### Values of distance to the site's neighbours, change in volume per atom and density of states near the Fermi level for point defects in crystals that contain silicon

Listed here are the distance to the site's neighbours, change in volume per atom and density of states near the Fermi level of 9 point defects in crystals that contain silicon. Each value was computed with PBE in VASP.

```
crystal    crystal structure                                             defect  mean distance to neighbours (Å)  change in volume (%)  DOS within 0.4 eV of the Fermi level (states/eV per atom)
NiSi                    Pnma                         Cu-doped, cell of 32 atoms                            2.522                  0.71                                                        0.3
Si2GeSn                 P3m1                         Sb-doped, cell of 36 atoms                            2.640                  0.24                                                        0.1
Si3GeSnC3                 Cm                                            8.33% P                            1.868                  0.05                                                        0.1
TiSi                    Pnma  6.25% Zn, +2.4% biaxial strain in the (100) plane                            2.646                  0.30                                                        0.5
PtSi                    Pnma                         Au-doped, cell of 32 atoms                            2.738                  0.82                                                        0.3
WSi2                  I4/mmm                                             25% As                            2.680                  4.46                                                        0.3
PtIrSiGe                  Pm                                             25% Al                            2.662                  0.65                                                        0.2
NiPtSi2               Pmn2_1                                             25% Fe                            2.501                 −3.63                                                        0.3
Ti4Si3Ge                P2/m    16.7% Al, −1% biaxial strain in the (001) plane                            2.790                  1.10                                                        0.6
```

Where the distance to the site's neighbours is larger, the change in volume per atom is mostly larger as well. One exception is TiSi with 6.25% Zn against Cu-doped NiSi. TiSi with 6.25% Zn has the larger distance to the site's neighbours (2.646 Å against 2.522 Å), but its change in volume per atom is smaller: 0.30 % against 0.71 %. Compare TiSi with 6.25% Zn and WSi2 with 25% As. Their distance to the site's neighbours is almost equal (2.646 Å and 2.680 Å), but their change in volume per atom is not (0.30 % and 4.46 %).